Table of band gaps, crystals of space group I-42d

The table gives band gaps of 10 crystals of space group I-42d. These are calculated values, obtained with PBEsol in ABINIT. Geometry relaxation was done with a different method, PBE, before these calculations. The calculations do not give the mean atomic mass. The formula fixes it.

<table>
<tr><th>crystal</th><th>mean atomic mass (u)</th><th>band gap (eV)</th></tr>
<tr><td>CuInS2</td><td>60.6</td><td>0.00</td></tr>
<tr><td>ScInN2</td><td>46.9</td><td>1.76</td></tr>
<tr><td>GaCuS2</td><td>49.3</td><td>0.58</td></tr>
<tr><td>MgSiAs2</td><td>50.6</td><td>1.17</td></tr>
<tr><td>GaInN2</td><td>53.1</td><td>0.25</td></tr>
<tr><td>MgSiP2</td><td>28.6</td><td>1.25</td></tr>
<tr><td>HgCl2</td><td>90.5</td><td>2.07</td></tr>
<tr><td>ZnCl2</td><td>45.4</td><td>3.98</td></tr>
<tr><td>MgSiN2</td><td>20.1</td><td>3.35</td></tr>
<tr><td>SiO2</td><td>20.0</td><td>5.73</td></tr>
</table>

Sorting by band gap roughly reverses the order by mean atomic mass. A larger band gap mostly means a lower mean atomic mass. The trend fails for HgCl2 and GaCuS2. Of the two, HgCl2 has the larger band gap, at 2.07 eV against 0.58 eV. Yet its mean atomic mass of 90.5 u is higher than the 49.3 u of GaCuS2.